Calculated basal-plane lattice thermal conductivity at 300 K, formation energy and minimum direct gap for crystals of space group P3m1

Below are the basal-plane lattice thermal conductivity at 300 K, formation energy and minimum direct gap for 16 crystals of space group P3m1, calculated with r2SCAN as implemented in the unnamed code.

```
crystal      basal-plane lattice thermal conductivity at 300 K (W/(m K))  formation energy (eV/atom)  minimum direct gap (eV)
HgCdTe2                                                             1.40                     -0.3753                      0.2
Al3Ga2InSb6                                                        22.51                     -0.2287                      0.3
Ga3InAs2P2                                                         21.30                     -0.4138                      0.6
MgHgTe2                                                             2.29                     -0.6164                      0.6
Si5Sn                                                              59.80                      0.1105                      0.7
GaB2As3                                                            79.77                     -0.0274                      0.8
Al3Ga2InAs6                                                        30.91                     -0.5089                      0.8
Ga2BSbAs2                                                          45.24                     -0.1568                      1.0
Al6Sb2AsP3                                                         39.21                     -0.4959                      1.0
ZnCd3Se4                                                            4.70                     -0.7619                      1.1
Al2Ga4As3P3                                                        47.13                     -0.5297                      1.4
AlIn2P3                                                            36.55                     -0.4734                      1.7
MgZn2Te3                                                           11.35                     -0.7123                      1.9
Al5InN6                                                           142.54                     -1.3052                      1.9
ScGa5N6                                                           110.42                     -0.8205                      2.5
ScAl5N6                                                           141.32                     -1.6199                      3.4
```

The minimum direct gap spans from 0.2 eV for HgCdTe2 up to 3.4 eV for ScAl5N6. On the whole, a larger minimum direct gap goes along with a lower formation energy in this set. One pair that goes against the trend is Ga2BSbAs2 and MgHgTe2. The minimum direct gap is 1.0 eV for Ga2BSbAs2 and 0.6 eV for MgHgTe2, while the formation energy is -0.1568 eV/atom and -0.6164 eV/atom, so the formation energy of Ga2BSbAs2 is higher despite its larger minimum direct gap. The 3 crystals that contain nitrogen have a mean minimum direct gap of 2.6 eV, against 0.9 eV for the rest.